Crystals that contain boron and their volume per atom and minimum direct gap

Each row of the table is one of 9 crystals that contain boron. The columns give the volume per atom and minimum direct gap. These are results of r2SCAN+rVV10 calculations in the unnamed code.

```
crystal           volume per atom (Å³)  minimum direct gap (eV)
B4AsN3 (Amm2)                    11.00                     0.40
BN (wurtzite)                     5.88                     8.98
BP (Fmm2)                        16.75                     1.01
AlB3N4 (Imm2)                     9.87                     3.30
Ga3B2As5 (R3m)                   18.87                     0.30
BN (rock salt)                    5.31                     6.52
Sc4InBAs6 (P3m1)                 24.27                     0.26
AlGaBN3 (P3m1)                    9.23                     3.81
Ga3B2P5 (R3m)                    16.61                     0.93
```

The minimum direct gap and the volume per atom tend to move in opposite directions. There may be exceptions. The tendency does not hold for BP and B4AsN3. The minimum direct gap of BP is 1.01 eV, that of B4AsN3 is 0.40 eV. The volume per atom of BP is 16.75 Å³, that of B4AsN3 is 11.00 Å³, so it is larger for BP. The largest minimum direct gap in the table belongs to BN (wurtzite), at 8.98 eV. The smallest belongs to Sc4InBAs6, at 0.26 eV. Averaged over the 5 crystals that contain nitrogen, the minimum direct gap is 4.60 eV. Averaged over the others, it is 0.62 eV.